Computed band gaps of crystals of three elements

Calculations with B3LYP in the unnamed code gave the band gaps of 16 crystals of three elements, which are listed in the table. All crystal structures came from an earlier relaxation with PBE. The mean atomic mass was worked out from the formula and was not part of the computed results.

\begin{tabular}{lrrr}
\hline
crystal & structure & mean atomic mass (u) & band gap (eV) \\
\hline
Zr3HfO8 & P-4m2 & 48.3 & 6.1 \\
Zr3HfO8 & Immm & 48.3 & 5.5 \\
SnSO & P2\_13 & 55.6 & 0.9 \\
AlCuSe2 & I-42d & 62.1 & 2.4 \\
YIn2N3 & Cmcm & 60.1 & 1.8 \\
ScIn5N6 & Pmm2 & 58.6 & 1.5 \\
Ge2Bi2Te5 & Cm & 133.5 & 0.6 \\
K2SiF6 & Fm-3m & 24.5 & 9.6 \\
Sc2InN3 & I4/mmm & 41.1 & 2.1 \\
AlIn5N6 & Pmm2 & 57.1 & 1.2 \\
InCuSe2 & I-42d & 84.1 & 0.9 \\
LiNbO3 & R3c & 29.6 & 5.3 \\
InAgO2 & P6\_3/mmc & 63.7 & 1.9 \\
RbNiCl3 & P6\_3/mmc & 50.1 & 4.0 \\
CdSiO3 & Cm & 37.7 & 1.5 \\
ScInO3 & R3c & 41.6 & 4.5 \\
\hline
\end{tabular}

The band gap ranged from 0.6 eV for Ge2Bi2Te5 to 9.6 eV for K2SiF6. In most pairs of crystals, the one with the larger band gap had the lower mean atomic mass. An example that did not follow was InAgO2 against SnSO. The band gap was 1.9 eV for InAgO2 and 0.9 eV for SnSO, yet the mean atomic mass of InAgO2 (63.7 u) was higher than that of SnSO (55.6 u).